Listed below are 14 crystals that contain nitrogen with their density and density of states near the Fermi level, all calculated with LAK using VASP 6.6.1.

```
crystal       structure  density (g/cm³)  DOS within 0.2 eV of the Fermi level (states/eV per atom)
Ta3WN2             Imm2             15.8                                                       0.36
TiTaNbN3           P3m1              9.4                                                       0.44
Zr2Nb2CN3          R-3m              7.3                                                       0.35
Zr2NbN3             P-6              6.8                                                       0.55
Zr4BN3            Pm-3m              6.7                                                       0.30
ZrHf2TiN4          P2/m             10.0                                                       0.38
MgAuN      half-Heusler              8.9                                                       0.23
WMoN2             P-6m2             12.4                                                       0.44
Zr4C3N             R-3m              6.6                                                       0.14
Zr2HfN3           P-3m1              9.1                                                       0.31
Ti4BN3            Pm-3m              5.0                                                       0.34
Ta2VN3              R32             12.1                                                       0.04
ZrMoCN              R3m              7.6                                                       0.39
TaMo3N4           P-3m1             10.4                                                       0.36
```

The highest density of states near the Fermi level in the table belongs to Zr2NbN3, at 0.55 states/eV per atom, and the lowest to Ta2VN3, at 0.04 states/eV per atom. In this set, the density of states near the Fermi level does not follow the density in any clear way.